## Properties of crystals of space group Fd-3m: volume per atom and density

Listed here are volume per atom and density for 13 crystals of space group Fd-3m. The values were obtained from calculations with PET-OMat-S in UPET. The mean atomic mass was obtained from the formula, not from the calculations.

```
crystal   volume per atom (Å³)  density (g/cm³)  mean atomic mass (u)
NaTl                      28.0              6.7                113.69
Pt3S4                     18.2              9.3                101.93
ZnCd                      19.5              7.6                 88.89
ZnAg                      16.4              8.8                 86.62
Cu                        12.5              8.4                 63.55
Rh3O4                     12.0              7.4                 53.25
In2Sn2O7                  12.7              6.9                 52.64
ZrS2                      23.9              3.6                 51.78
Y2Ru2O7                   12.1              6.1                 44.72
Cu3O4                     10.3              5.9                 36.38
Fe3O4                     11.4              4.8                 33.08
KAsO3                     12.7              4.2                 32.40
Sc2Si2O7                   9.4              4.2                 23.46
```

NaTl shows the largest volume per atom of the table and Sc2Si2O7 the smallest. In general, the volume per atom is larger where the mean atomic mass is higher. One exception is given by Rh3O4 and KAsO3, with values of mean atomic mass of 53.25 u and 32.40 u and values of volume per atom of 12.0 Å³ and 12.7 Å³. Here the crystal with the higher mean atomic mass, Rh3O4, has the smaller volume per atom. A further exception is given by ZnAg and ZrS2: the mean atomic mass of ZnAg is higher (86.62 u against 51.78 u), yet its volume per atom is smaller (16.4 Å³ against 23.9 Å³). Averaged over the 7 crystals that contain oxygen, the volume per atom is 11.5 Å³. The remaining crystals average 19.8 Å³. For In2Sn2O7 and ZrS2, the values of mean atomic mass lie close together (52.64 u, 51.78 u), whereas those of volume per atom do not (12.7 Å³, 23.9 Å³).